Below are formation energy, minimum optical phonon frequency, mean nearest-neighbour distance and maximum zone-centre phonon frequency without LO shift for 19 crystals that contain gallium. All numbers come from our own SevenNet-l3i5 calculations in SevenNet 0.13.0.

| crystal | formation energy (eV/atom) | min. optical phonon at Γ (cm⁻¹) | mean nearest-neighbour distance (Å) | max. phonon at Γ, no LO shift (cm⁻¹) |
|---|---|---|---|---|
| GaInBN3 (P3m1) | -0.05 | -254.8 | 1.79 | 1130 |
| LiGaO2 (Cmmm) | -1.99 | 74.3 | 1.89 | 627 |
| Al2GaInSbN3 (P1) | -0.29 | 46.9 | 2.00 | 692 |
| Zn4GaCuO6 (P2/m) | -1.18 | -123.8 | 2.03 | 543 |
| YGaO3 (R-3c) | -2.63 | -129.6 | 2.04 | 680 |
| LaLuGa2O6 (I-42m) | -2.62 | -192.7 | 2.06 | 704 |
| Na2AlGaO4 (C2/m) | -2.17 | 167.9 | 2.07 | 575 |
| Ca2TaGaO6 (I4/m) | -2.74 | -132.4 | 2.08 | 818 |
| GaIn5N6 (Cm) | -0.02 | 86.9 | 2.09 | 576 |
| NbGaSn2O6 (P4/mmm) | -1.71 | -196.8 | 2.13 | 707 |
| GaInAsN (R3m) | -0.08 | 66.5 | 2.16 | 417 |
| Al2GaAsP2 (Cm) | -0.53 | 72.1 | 2.39 | 405 |
| GaSnCl5 (Immm) | -0.97 | -97.3 | 2.46 | 254 |
| GaAs (wurtzite) | -0.34 | 63.8 | 2.49 | 218 |
| GaIn4As4N (I4mm) | 0.09 | -212.5 | 2.53 | 515 |
| AlGaIn2As4 (P-4m2) | -0.32 | 51.0 | 2.55 | 337 |
| AlGaAu (half-Heusler) | -0.34 | 119.6 | 2.65 | 175 |
| LiGa2Pt (Heusler) | -0.62 | 105.8 | 2.68 | 317 |
| BaAl2Ga2 (C2/m) | -0.38 | 42.9 | 2.84 | 307 |

The maximum zone-centre phonon frequency without LO shift spans from 175 cm⁻¹ for AlGaAu to 1130 cm⁻¹ for GaInBN3. The table shows the maximum zone-centre phonon frequency without LO shift mostly running against the mean nearest-neighbour distance: larger mean nearest-neighbour distance, lower maximum zone-centre phonon frequency without LO shift.

NbGaSn2O6 and Zn4GaCuO6 do not fit the tendency. With the larger mean nearest-neighbour distance (2.13 Å against 2.03 Å), NbGaSn2O6 still has the higher maximum zone-centre phonon frequency without LO shift (707 cm⁻¹ against 543 cm⁻¹). The 7 crystals that contain oxygen have a mean maximum zone-centre phonon frequency without LO shift of 665 cm⁻¹. The others average 445 cm⁻¹. Any negative frequency in this table marks an imaginary mode, and an imaginary mode tells us the structure is not stable in this form.